The table lists volume per atom, formation energy and density for 9 crystals that contain nitrogen, calculated with PBE in VASP. Unlike the other columns, the mean atomic mass comes from the formula alone.

| crystal | volume per atom (Å³) | formation energy (eV/atom) | density (g/cm³) | mean atomic mass (u) |
|---|---|---|---|---|
| Ti4CrN5 (R-3m) | 9.4 | -1.476 | 5.522 | 31.35 |
| HfTi2CN2 (P3m1) | 10.6 | -1.466 | 8.229 | 52.37 |
| Sc2AlIn3N6 (P2/m) | 11.8 | -0.581 | 6.388 | 45.45 |
| Y3Sc2BN6 (P3m1) | 12.1 | -1.117 | 5.164 | 37.62 |
| Zr2HfCN2 (C2) | 12.3 | -1.541 | 9.025 | 66.83 |
| CdSiN2 (R3m) | 12.5 | -0.067 | 5.575 | 42.13 |
| GaIn2N3 (P3m1) | 14.7 | -0.022 | 6.446 | 56.90 |
| CdSnN2 (P3m1) | 16.4 | 0.396 | 6.554 | 64.78 |
| In2PN (Pmn2_1) | 20.7 | 0.058 | 5.517 | 68.66 |

Crystals with a larger volume per atom mostly have a higher formation energy. One exception is Zr2HfCN2 compared with HfTi2CN2: its volume per atom is larger (12.3 Å³ against 10.6 Å³), but its formation energy is lower (-1.541 eV/atom against -1.466 eV/atom).

The volume per atom ranges from 9.4 Å³ for Ti4CrN5 to 20.7 Å³ for In2PN. The 3 crystals that contain indium have a mean volume per atom of 15.7 Å³, the others one of 12.2 Å³. For Zr2HfCN2 and CdSiN2, the volume per atom is nearly equal (12.3 Å³, 12.5 Å³), whereas the formation energy is clearly not (-1.541 eV/atom, -0.067 eV/atom). PBE usually gives volumes slightly larger than measured, and so densities slightly too low.